Results for crystals that contain arsenic: mean nearest-neighbour distance, Young's modulus, Poisson's ratio and longitudinal speed of sound

For 15 crystals that contain arsenic, we calculated the mean nearest-neighbour distance, Young's modulus, Poisson's ratio and longitudinal speed of sound with SevenNet-l3i5, using SevenNet 0.13.0. The results are collected in the table below.

```
crystal     structure  mean nearest-neighbour distance (Å)  Young's modulus (GPa)  Poisson's ratio  longitudinal speed of sound (km/s)
B6Sb3AsP2        P31m                               2.0670                 191.13            0.272                               6.754
Li6SbAsO8          P2                               1.9593                 145.00            0.242                               6.478
YAsO4        I4_1/amd                               1.8219                 137.38            0.315                               6.469
TaNbAsP          Imm2                               2.5691                 236.36            0.292                               5.795
Ga5AsP4           R3m                               2.3890                  94.01            0.273                               5.272
Al3SbAs2       C222_1                               2.5429                  68.30            0.311                               5.043
Ga2In3AsP4        R3m                               2.4715                  88.79            0.254                               4.848
TiAlAs2         P-4m2                               2.5002                  36.74            0.411                               4.736
Al2SbAs          P3m1                               2.5541                  60.90            0.313                               4.697
Mg14SiAs         Amm2                               2.9717                  22.05            0.392                               4.603
MgGeAs2        Pna2_1                               2.5022                  46.32            0.360                               4.413
ZnCdSi2As4        I-4                               2.4391                  58.95            0.339                               4.383
Ba2Sc2As2C      P-6m2                               2.7307                  48.39            0.352                               4.104
CoAgAs2         P-3m1                               2.4693                  45.74            0.423                               3.977
Ga2SbAs          P3m1                               2.5402                  57.14            0.285                               3.760
```

CoAgAs2 has the highest Poisson's ratio in the table, at 0.423, and Li6SbAsO8 has the lowest Poisson's ratio, at 0.242. Broadly, where the Young's modulus is higher, the Poisson's ratio is lower. One exception is given by YAsO4 and Ga2SbAs: the Young's modulus is higher for YAsO4 (137.38 GPa) than for Ga2SbAs (57.14 GPa), while the Poisson's ratio is higher for YAsO4 (0.315) than for Ga2SbAs (0.285). Another case runs against the tendency as well. Although the Young's modulus of TaNbAsP (236.36 GPa) is higher than that of Ga2In3AsP4 (88.79 GPa), the Poisson's ratio of TaNbAsP is higher than that of Ga2In3AsP4, with 0.292 against 0.254. Splitting the table, we find a mean Poisson's ratio of 0.273 for the 4 crystals that contain phosphorus and of 0.340 for all others.